This file covers 12 crystals of space group I4/mmm that contain oxygen. Their minimum direct gap and mean nearest-neighbour distance are results of calculations with PBE in SIESTA, not measured values.

```
crystal   minimum direct gap (eV)  mean nearest-neighbour distance (Å)
Mg2SiO4                      4.16                                1.833
Sr2HfO4                      3.79                                2.177
Sr2ZrO4                      3.29                                2.187
Li3PO4                       2.78                                1.834
La2MgO4                      2.67                                2.148
Ba2SnO4                      2.43                                2.267
Sr2TiO4                      2.14                                2.125
Sc2SeO2                      1.99                                2.297
SnPb2O4                      1.73                                2.195
RbAgO                        1.36                                2.355
Ca4Sb2O                      1.26                                2.691
CaSc2CO2                     0.65                                2.239
```

Values of the minimum direct gap lie between 0.65 eV, for CaSc2CO2, and 4.16 eV, for Mg2SiO4. The minimum direct gap and the mean nearest-neighbour distance broadly move in opposite directions: where the minimum direct gap is larger, the mean nearest-neighbour distance is usually smaller. Sr2ZrO4 and Sr2TiO4 run against the tendency: with a minimum direct gap of 3.29 eV against 2.14 eV, Sr2ZrO4 has the larger minimum direct gap, whereas its mean nearest-neighbour distance, 2.187 Å against 2.125 Å, is larger. A second departure from the tendency appears in the comparison of Sr2HfO4 with Li3PO4. Here Sr2HfO4 has the larger minimum direct gap (3.79 eV versus 2.78 eV), whereas its mean nearest-neighbour distance, 2.177 Å, is larger than the 1.834 Å computed for Li3PO4. The minimum direct gap rises steadily down the group in the series Sr2TiO4 2.14 eV, Sr2ZrO4 3.29 eV, Sr2HfO4 3.79 eV.